We calculated the formation energies of 11 crystals of four elements with PBE, running the calculations in GPAW 26.7.0. The table gathers the results. The mean atomic mass was not calculated in the usual sense. You can get it from the formula alone.

| crystal | formation energy (eV/atom) | mean atomic mass (u) |
|---|---|---|
| Y2HfTiO7 (C2/m) | -3.41 | 46.92 |
| ZrHfSi2O8 (I-4m2) | -3.10 | 37.82 |
| Ba2FeNiO6 (P4/mmm) | -1.63 | 48.52 |
| Al5CoNi3Ru (Amm2) | -0.64 | 47.10 |
| Be2Cd2HgSe5 (P3m1) | -0.49 | 83.83 |
| NaBiP2Se6 (P2_1) | -0.36 | 76.77 |
| InPd2BiSb2 (R3m) | -0.30 | 130.03 |
| AlIn3Sb2P2 (Pmm2) | -0.19 | 84.61 |
| InAu2BiSb2 (R3m) | -0.05 | 160.21 |
| Zn2Co3Ni3C2 (R-3m) | -0.05 | 50.77 |
| Ni4CuAg7Sn4 (Pm) | 0.03 | 95.52 |

For formation energy, the table runs from -3.41 eV/atom for Y2HfTiO7 up to 0.03 eV/atom for Ni4CuAg7Sn4. Sort the rows by formation energy and the mean atomic mass mostly climbs along with it, so a higher formation energy usually means a higher mean atomic mass.

Zn2Co3Ni3C2 and InPd2BiSb2 run against this tendency. Zn2Co3Ni3C2 has the higher formation energy of the two (-0.05 eV/atom and -0.30 eV/atom), while its mean atomic mass is lower (50.77 u and 130.03 u). A mean formation energy of -2.71 eV/atom for the 3 crystals that contain oxygen stands against -0.26 eV/atom for all the others.